### Work function, density of states near the Fermi level and mean nearest-neighbour distance across films with (101) faces

The table below lists the work function, density of states near the Fermi level and mean nearest-neighbour distance of 13 films with (101) faces, all calculated with r2SCAN in the unnamed code.

<table>
<tr><th>crystal</th><th>crystal structure</th><th>film</th><th>work function (eV)</th><th>DOS within 0.2 eV of the Fermi level (states/eV per atom)</th><th>mean nearest-neighbour distance (Å)</th></tr>
<tr><td>Sc2Sb(101)</td><td>P4/nmm</td><td>7.3 Å</td><td>2.5</td><td>0.95</td><td>2.85</td></tr>
<tr><td>Th4ZnAg(101)</td><td>–</td><td>9 Å, Zn at the surface</td><td>3.2</td><td>1.29</td><td>3.05</td></tr>
<tr><td>W2B(101)</td><td>I4/mcm</td><td>7.2 Å</td><td>4.3</td><td>0.50</td><td>2.28</td></tr>
<tr><td>V4W3(101)</td><td>I4/mmm</td><td>9.1 Å</td><td>4.0</td><td>0.98</td><td>2.54</td></tr>
<tr><td>Th4ZnCu(101)</td><td>–</td><td>9 Å, Zn at the surface</td><td>3.3</td><td>1.26</td><td>2.98</td></tr>
<tr><td>Cu2Ag3(101)</td><td>P4/nmm</td><td>5.6 Å</td><td>4.4</td><td>0.27</td><td>2.63</td></tr>
<tr><td>V8Au(101)</td><td>I4/mmm</td><td>11.6 Å</td><td>3.7</td><td>1.17</td><td>2.46</td></tr>
<tr><td>V8Pt(101)</td><td>–</td><td>11 Å, V at the surface</td><td>3.8</td><td>1.02</td><td>2.47</td></tr>
<tr><td>Ti5AlSb2(101)</td><td>I4/mcm</td><td>9.2 Å</td><td>3.9</td><td>1.07</td><td>2.72</td></tr>
<tr><td>VO2(101)</td><td>P4_2/mnm</td><td>9.5 Å</td><td>5.2</td><td>0.27</td><td>1.77</td></tr>
<tr><td>CoSn2(101)</td><td>–</td><td>8 Å, Sn at the surface</td><td>4.4</td><td>0.63</td><td>2.58</td></tr>
<tr><td>Ti4AlRu5(101)</td><td>P4/mmm</td><td>6.0 Å</td><td>3.6</td><td>0.45</td><td>2.44</td></tr>
<tr><td>Zr2Rh(101)</td><td>I4/mcm</td><td>6.3 Å</td><td>3.8</td><td>1.21</td><td>2.65</td></tr>
</table>

Where the density of states near the Fermi level is higher, the mean nearest-neighbour distance is mostly larger as well, though not in every case. Compare V8Au(101) and Sc2Sb(101). Although V8Au(101) has the higher density of states near the Fermi level (1.17 states/eV per atom, with 0.95 states/eV per atom for Sc2Sb(101)), its mean nearest-neighbour distance is smaller, at 2.46 Å against 2.85 Å. Mean nearest-neighbour distance runs from 1.77 Å for VO2(101) up to 3.05 Å for Th4ZnAg(101).